# Properties of crystals of space group I4/mcm that contain oxygen: lattice parameter c and formation energy

Calculations with PBEsol in GPAW 26.7.0 supplied the lattice parameter c and formation energy shown below for 14 crystals of space group I4/mcm that contain oxygen.

```
crystal	c (Å)	formation energy (eV/atom)
Tl3SeO4F	11.78	-0.9763
Sr3TiO5	11.41	-2.9889
Ca3TiO5	11.14	-2.9945
BaPbO3	8.70	-1.7838
BaZrO3	8.37	-3.3823
SrZrO3	8.31	-3.3827
SrHfO3	8.29	-3.4091
SrSnO3	8.23	-2.3238
SrTaNO2	8.20	-2.4393
SrSbNO2	7.99	-1.4122
ZrZnO3	7.85	-2.2557
SrTiO3	7.82	-3.2367
CaTiO3	7.77	-3.2136
YAlO3	7.43	-3.3678
```

Sorting the crystals by formation energy leaves the lattice parameter c without any clear pattern. In this table the highest formation energy belongs to Tl3SeO4F (−0.9763 eV/atom) and the lowest to SrHfO3 (−3.4091 eV/atom).